The workflow computed band gaps for 6 crystals that contain oxygen. It used RPBE as the method and Quantum ESPRESSO 7.5 as the program. The results are collected in the following table. Structure relaxation was done in a separate step with PBE. The column for mean atomic mass does not come from the calculations. It is derived from the formula of each crystal.

```
crystal  structure  mean atomic mass (u)  band gap (eV)
W2MoO9        Cmmm                    51          0.341
SiO2        P3_221                    20          5.955
ZrTiO4        Cmmm                    34          2.147
KYTi2O6     P4/mmm                    32          1.692
TaAlO4        P2/c                    45          3.713
IrO2        rutile                    75          0.000
```

Crystals with a higher mean atomic mass mostly have a smaller band gap. The tendency does not hold for every pair. For TaAlO4, the mean atomic mass is higher than for KYTi2O6 (45 u and 32 u), but the band gap is larger (3.713 eV and 1.692 eV).